The table below lists the maximum atomic spin moment, density, formation energy and volume per atom of 7 crystals of space group Cmm2, all of which I calculated with PBEsol in VASP.

```
crystal,max. spin moment of an atom (μB),density (g/cm³),formation energy (eV/atom),volume per atom (Å³)
ZrCo5NiSi6,0.0,6.66,-0.685,11.76
Ti2Cr2CN3,2.0,5.91,-1.054,8.91
Hf2TiNbO8,0.4,7.39,-3.236,11.72
MnFe2PtB2,2.1,10.94,-0.205,9.70
MnFe7B4,1.7,7.88,-0.377,8.59
HfCo5NiGe6,0.2,9.69,-0.399,12.76
MnCdB4H16,4.3,2.00,-0.002,8.54
```

Of all the crystals in the table, HfCo5NiGe6 has the largest volume per atom (12.76 Å³) and MnCdB4H16 the smallest (8.54 Å³). There is a rough trend in the table. The crystals with a larger volume per atom usually have a smaller maximum atomic spin moment.

For MnFe2PtB2 and MnFe7B4, the relation is reversed. The volume per atom of MnFe2PtB2 is larger (9.70 Å³ against 8.59 Å³), but its maximum atomic spin moment is larger (2.1 μB against 1.7 μB). For the 3 crystals that contain boron, I got a mean volume per atom of 8.94 Å³, compared with 11.29 Å³ for all other crystals in the table. The volume per atom is almost equal for MnFe7B4 (8.59 Å³) and MnCdB4H16 (8.54 Å³). Their maximum atomic spin moment, however, differs clearly: 1.7 μB for MnFe7B4 and 4.3 μB for MnCdB4H16.